The table lists the Debye temperature and lattice thermal conductivity at 300 K of 6 crystals of space group P4/nmm, calculated with PET-OMat-S in UPET.

```
crystal,elastic Debye temperature (K),lattice thermal conductivity at 300 K (W/(m K))
LiBeP,667.35,8.4
CaClF,360.62,2.5
NaMgAs,298.05,1.9
KLiSe,263.29,2.8
RbLiSe,214.97,1.5
KNaTe,178.77,1.1
```

Of all the entries, LiBeP has the highest lattice thermal conductivity at 300 K, at 8.4 W/(m K). The lowest is that of KNaTe, at 1.1 W/(m K). On the whole, the lattice thermal conductivity at 300 K is higher where the Debye temperature is higher. CaClF and KLiSe go against this: CaClF has the higher Debye temperature (360.62 K against 263.29 K), yet its lattice thermal conductivity at 300 K is lower (2.5 W/(m K) against 2.8 W/(m K)).